**Results for crystals that contain silver: density and product of resistivity and mean free path**

This table lists the density and product of resistivity and mean free path of 7 crystals that contain silver, calculated with PBE in VASP.

```
crystal	structure	density (g/cm³)	resistivity × mean free path (×10⁻¹⁶ Ω m²)
Al3Ag	Cmmm	4.663	7.1
TiAl2Ag	P4/mmm	5.354	14.4
LaAg	CsCl type	7.287	11.2
TiGa2Ag	Heusler	7.307	10.3
CdAg	P-6m2	9.218	10.9
Ni2AgSn	F-43m	9.441	7.9
AgRu3	Immm	11.203	8.0
```

Among these, AgRu3 has the highest density (11.203 g/cm³) and Al3Ag has the lowest density (4.663 g/cm³). Knowing the product of resistivity and mean free path of a crystal here doesn't tell you much about its density.